# A table of oxygen vacancies with their gap between filled and empty levels and defect formation energy

Let us work through a set of 9 oxygen vacancies. Their gap between filled and empty levels and defect formation energy were calculated with VASP at the PBE level and are listed below.

| crystal | crystal structure | defect | gap between filled and empty levels (eV) | defect formation energy (eV) |
|---|---|---|---|---|
| Al2O3 | C2/m | O vacancy (site 2 of 3), cell of 29 atoms | 3.5 | 1.1 |
| ZrO2 | Pbcn | O vacancy, cell of 23 atoms | 1.1 | 1.4 |
| Ga3InO6 | R3 | O vacancy (site 2 of 2), cell of 39 atoms | 1.5 | 3.8 |
| LiCuO | Cmme | O vacancy, cell of 23 atoms | 1.4 | 4.0 |
| BaSr2Ti3O9 | P-3m1 | O vacancy (site 2 of 2), cell of 29 atoms | 0.0 | 5.0 |
| Lu2TaNbSi4O16 | P-4m2 | O vacancy (site 1 of 4), cell of 23 atoms | 0.9 | 5.1 |
| TiSiN2O | Cc | O vacancy, cell of 29 atoms | 1.6 | 5.5 |
| ZrHfTi2O8 | I-4m2 | O vacancy (site 2 of 2), cell of 35 atoms | 0.6 | 5.8 |
| HfSiO4 | F-43m | O vacancy, cell of 23 atoms | 3.7 | 5.9 |

The defect formation energy ranges from 1.1 eV for the O vacancy in Al2O3 up to 5.9 eV for the O vacancy in HfSiO4. Comparing gap between filled and empty levels with defect formation energy, we find no clear relation between the two in this table. The mean defect formation energy is 5.5 eV for the 3 crystals that contain silicon and 3.5 eV for those that do not. These are neutral defects, and the energies count atoms as exchanged with the pure elements.